Crystals of space group P6_3/mmc: calculated elastic constant C33 and Young's modulus

Here we gather the calculated elastic constant C33 and Young's modulus of 19 crystals of space group P6_3/mmc. Every value was obtained with PET-MAD-S 1.6 using UPET 0.3.1.

\begin{tabular}{lrr}
\hline
crystal & C33 (GPa) & Young's modulus (GPa) \\
\hline
C & 1186.9 & 1049.8 \\
V4SiC3 & 415.5 & 364.4 \\
TiNb2AlC2 & 297.1 & 328.6 \\
Hf4AlN3 & 278.3 & 296.1 \\
ScTaC2 & 357.0 & 291.7 \\
Zr4AlN3 & 261.3 & 274.2 \\
AlInO3 & 329.2 & 255.7 \\
Zr2TiN & 217.0 & 176.2 \\
GaHgO2 & 323.9 & 103.7 \\
NaPd2 & 148.7 & 93.7 \\
InPd2 & 235.0 & 87.3 \\
AlInS3 & 163.8 & 86.2 \\
Sn & 78.4 & 51.4 \\
Mg3Sn & 74.9 & 45.1 \\
BeInAs & 29.7 & 42.7 \\
NaSiPb & 68.6 & 29.3 \\
Cs2Se & 24.3 & 19.6 \\
Cs2Te & 23.6 & 17.9 \\
Li2MgCd & 48.8 & 15.9 \\
\hline
\end{tabular}

The elastic constant C33 ranges from 23.6 GPa for Cs2Te up to 1186.9 GPa for C, so these two crystals mark the lowest and the highest elastic constant C33 in the table. If we order the crystals by Young's modulus, we see that those with a higher Young's modulus mostly also have a higher elastic constant C33, though not in every case.

A counterexample is provided by Hf4AlN3, whose Young's modulus of 296.1 GPa is higher than the 255.7 GPa of AlInO3, while its elastic constant C33 (278.3 GPa) is nevertheless lower than the 329.2 GPa of AlInO3. Zr4AlN3 and GaHgO2 also do not follow the pattern, since Zr4AlN3 has the higher Young's modulus of the two, 274.2 GPa to 103.7 GPa, while its elastic constant C33 of 261.3 GPa is lower than the 323.9 GPa of GaHgO2. Grouping the table in two, the 4 crystals that contain carbon reach a mean elastic constant C33 of 564.1 GPa, and the other crystals one of 153.7 GPa.